### Crystals of space group Cm that contain selenium: Poisson's ratio, Young's modulus and formation energy from calculation

All values of Poisson's ratio, Young's modulus and formation energy in this table come from PET-OMat-S+D3(BJ) calculations performed with UPET on 14 crystals of space group Cm that contain selenium.

```
crystal,Poisson's ratio,Young's modulus (GPa),formation energy (eV/atom)
W2Mo2SeS7,0.24,92.8,-0.93
WMo2Se6,0.24,87.1,-0.64
Zr2Hf3SeS9,0.22,68.6,-1.66
Hf2SnSe3S3,0.25,58.1,-1.12
Sn4Se7S,0.29,46.0,-0.40
Ga5InSe6,0.25,44.7,-0.54
Ga3InSe4,0.26,44.2,-0.53
InBi2SbTe4Se2,0.30,44.1,-0.26
Ga2InSe3,0.26,43.1,-0.52
Bi6Te3SeS5,0.28,40.6,-0.33
AlGaIn4Se3S3,0.27,39.3,-0.56
ZnHg3Se4,0.37,38.2,-0.26
Cd4HgTe2Se3,0.37,34.2,-0.39
RbKSe3,0.27,24.8,-0.83
```

Averaged over the 3 entries that contain tellurium, the Poisson's ratio is 0.32, whereas the remaining crystals average 0.27. There is a general tendency for the Poisson's ratio to be higher where the formation energy is higher. One deviation concerns Ga5InSe6 and RbKSe3, where the formation energy is higher for Ga5InSe6 (−0.54 eV/atom, compared with −0.83 eV/atom for RbKSe3) but the Poisson's ratio of Ga5InSe6 (0.25) is lower than that of RbKSe3 (0.27).